Given below are volume per atom and density of 12 crystals of space group R-3, as calculated with PET-OMat-S using UPET. The mean atomic mass is not a calculated result. It follows from the formula.

| crystal | mean atomic mass (u) | volume per atom (Å³) | density (g/cm³) |
|---|---|---|---|
| Cs8BaPbBr12 | 107.6 | 46.921 | 3.8 |
| NdMo6Se8 | 90.1 | 21.087 | 7.1 |
| Ba2TaBiO6 | 76.1 | 16.233 | 7.8 |
| TaAg2SbO6 | 61.4 | 12.343 | 8.3 |
| La2MnFeO6 | 48.5 | 12.448 | 6.5 |
| ZnSnO3 | 46.4 | 11.926 | 6.5 |
| ZnGeO3 | 37.2 | 10.340 | 6.0 |
| MgRuO3 | 34.7 | 10.746 | 5.4 |
| CaSnF6 | 34.1 | 18.387 | 3.1 |
| ZnSiO3 | 28.3 | 9.344 | 5.0 |
| MgZrB2O6 | 23.3 | 10.169 | 3.8 |
| LiPF6 | 19.0 | 11.713 | 2.7 |

A tendency is seen: as the volume per atom rises, the mean atomic mass mostly rises with it. Compare CaSnF6 (volume per atom 18.387 Å³, mean atomic mass 34.1 u) with TaAg2SbO6 (volume per atom 12.343 Å³, mean atomic mass 61.4 u). CaSnF6 has the larger volume per atom, yet the lower mean atomic mass. The mean volume per atom is 11.694 Å³ for the 8 crystals that contain oxygen and 24.527 Å³ for all others. Going down a group in the series ZnSiO3 9.344 Å³, ZnGeO3 10.340 Å³, ZnSnO3 11.926 Å³, the volume per atom goes up at every step. The volume per atom ranges from 9.344 Å³ for ZnSiO3 to 46.921 Å³ for Cs8BaPbBr12.